In this section I turn to 11 films with (11-20) faces. Their ionisation energy, electron affinity and band gap, as listed below, come from calculations with LDA that I carried out in PySCF. The geometries come from an earlier relaxation with PBEsol.

```
crystal	crystal structure	film	ionisation energy (eV)	electron affinity (eV)	band gap (eV)
AlBSbAs(11-20)	P3m1	5.6 Å	4.29	4.124	0.17
Sn2PbS3(11-20)	P-3m1	8.2 Å	4.67	3.884	0.79
SiGe2Pb(11-20)	R3m	4.2 Å	4.85	4.462	0.38
Pb2SeS(11-20)	R-3m	8.5 Å	4.86	3.834	1.03
SnPbSeS(11-20)	R3m	4.2 Å	4.95	3.728	1.22
Ge2SnS3(11-20)	P3m1	7.7 Å	5.09	4.258	0.83
AlSb(11-20)	wurtzite	10.9 Å	5.17	4.055	1.11
In2CS(11-20)	P3m1	7.6 Å	5.30	4.851	0.45
Hg5Se4S(11-20)	R3m	8.6 Å	5.50	4.969	0.53
AlIn4P5(11-20)	R3m	6.1 Å	5.51	4.953	0.56
HgSe(11-20)	wurtzite	8.7 Å	5.52	4.750	0.77
```

No crystal in the table exceeds Hg5Se4S(11-20) in electron affinity (4.969 eV), and none falls below SnPbSeS(11-20) (3.728 eV). By and large, ionisation energy and electron affinity move in the same direction in this table. A counterexample: SnPbSeS(11-20) (ionisation energy 4.95 eV, electron affinity 3.728 eV) and AlBSbAs(11-20) (ionisation energy 4.29 eV, electron affinity 4.124 eV). The ionisation energy of SnPbSeS(11-20) is higher, yet its electron affinity is smaller. I find another exception in AlSb(11-20) and SiGe2Pb(11-20). With an ionisation energy of 5.17 eV, AlSb(11-20) exceeds SiGe2Pb(11-20) (4.85 eV), but the electron affinity of AlSb(11-20), 4.055 eV, is smaller than the 4.462 eV found for SiGe2Pb(11-20). The 4 crystals that contain lead have a mean electron affinity of 3.977 eV, the others one of 4.566 eV.